**Calculated formation energy, mean nearest-neighbour distance and density of crystals that contain indium**

Calculated values of formation energy, mean nearest-neighbour distance and density are given below for 14 crystals that contain indium. All calculations were performed with PET-OMat-S in UPET.

```
crystal	structure	formation energy (eV/atom)	mean nearest-neighbour distance (Å)	density (g/cm³)
LaIn	I4/mmm	-0.53	3.3112	6.868
GaIn7	Cmmm	0.01	3.2639	6.891
In2Bi	antifluorite	0.05	3.2479	6.904
In3Pd5	Pbam	-0.53	2.7652	10.556
Al3InSb4	P-43m	-0.13	2.7264	4.473
In5As4P	I-4m2	-0.23	2.6546	5.180
AlGa2In3Sb3As3	P31m	-0.13	2.6509	5.069
In4As3P	P-43m	-0.23	2.6325	5.147
Al2InSb2As	P3m1	-0.19	2.6214	4.500
InBSb2	P3m1	0.43	2.4590	5.948
GaIn4As3N2	R3m	0.13	2.3857	5.659
Y2ScInN4	I4/mmm	-1.27	2.3327	5.994
In2PN	Pmn2_1	0.02	2.2908	5.513
AlIn4As2N3	R3m	-0.01	2.2511	5.841
```

Of the listed crystals, InBSb2 has the highest formation energy, at 0.43 eV/atom, and Y2ScInN4 the lowest, at −1.27 eV/atom. Across the table, the mean nearest-neighbour distance shows no clear dependence on the formation energy.